**Calculated mean nearest-neighbour distance, formation energy and band gap of crystals of four elements**

The table below lists the mean nearest-neighbour distance, formation energy and band gap of 10 crystals of four elements, all calculated with PW91 in GPAW 26.7.0.

\begin{tabular}{lrrrr}
\hline
crystal & structure & mean nearest-neighbour distance (Å) & formation energy (eV/atom) & band gap (eV) \\
\hline
KScSn2O6 & Pmm2 & 2.087 & -2.0143 & 1.57 \\
ScGaAsP & P3m1 & 2.472 & -0.6416 & 0.88 \\
TiTl2As2S6 & P-3 & 2.473 & -0.5605 & 0.83 \\
Hf2TiNbSi8 & Pmm2 & 2.550 & -0.4829 & 0.00 \\
ZnHgSiSe4 & I-4 & 2.392 & -0.4560 & 1.19 \\
CdPbTeSe & Pmm2 & 2.817 & -0.3878 & 0.47 \\
AlIn3As3P & Amm2 & 2.530 & -0.3174 & 0.20 \\
Al2GaSb2As & I-4m2 & 2.599 & -0.2764 & 0.36 \\
Ga5InSb3P3 & Pm & 2.487 & -0.2349 & 0.00 \\
InAgAuSb & P3m1 & 2.846 & -0.0995 & 0.00 \\
\hline
\end{tabular}

The mean nearest-neighbour distance ranges from 2.087 Å for KScSn2O6 up to 2.846 Å for InAgAuSb. Broadly speaking, where the band gap is larger, the mean nearest-neighbour distance is smaller. Compare CdPbTeSe with Ga5InSb3P3. Although CdPbTeSe has the larger band gap of the two (0.47 eV and 0.00 eV), its mean nearest-neighbour distance of 2.817 Å is larger than the 2.487 Å of Ga5InSb3P3.

Band gaps calculated with PW91 are usually smaller than measured ones.